**The change in volume per atom, maximum gap near the Fermi level and distance to the site's neighbours of point defects in crystals that contain carbon**

We computed the change in volume per atom, maximum gap near the Fermi level and distance to the site's neighbours of 12 point defects in crystals that contain carbon at the PBEsol level in GPAW, and the table gathers the values.

| crystal | crystal structure | defect | change in volume (%) | max. gap near the Fermi level (eV) | mean distance to neighbours (Å) |
|---|---|---|---|---|---|
| GeB12C2 | Cm | Si-doped, cell of 30 atoms | 3.0 | 1.192 | 2.12 |
| SnC | I-4m2 | In-doped, −1.5% biaxial strain in the (001) plane, cell of 32 atoms | 0.2 | 0.803 | 2.21 |
| TiSiC2 | P6_3mc | Zr-doped, cell of 32 atoms | 1.5 | 1.047 | 2.12 |
| HfSiC2 | P3m1 | 25% N | −1.2 | 0.496 | 1.98 |
| Al2CS | R3m | 14.3% As | 1.3 | 0.997 | 2.39 |
| GeC | P6_3mc | 25% N, −2% biaxial strain in the (0001) plane | 0.8 | 0.810 | 1.98 |
| SiC | wurtzite | 12.5% N | −1.0 | 2.115 | 1.92 |
| VGaC2 | R3m | W-doped, cell of 28 atoms | 1.0 | 0.568 | 1.97 |
| Na2PdC2 | P-3m1 | 25% B, −1.2% biaxial strain in the (0001) plane | 1.6 | 0.314 | 1.41 |
| SiGeSn2C4 | P-4m2 | In-doped, cell of 32 atoms | 0.1 | 1.044 | 2.19 |
| Si5SnC6 | R3 | 10% In | 4.0 | 1.808 | 2.15 |
| C | R-3m | 1.85% P, +0.5% biaxial strain in the (111) plane | 1.1 | 3.612 | 1.70 |

The change in volume per atom and the maximum gap near the Fermi level vary largely independently of each other across the table. Looking at the maximum gap near the Fermi level, the largest value belongs to C with 1.85% P (3.612 eV) and the smallest to Na2PdC2 with 25% B (0.314 eV).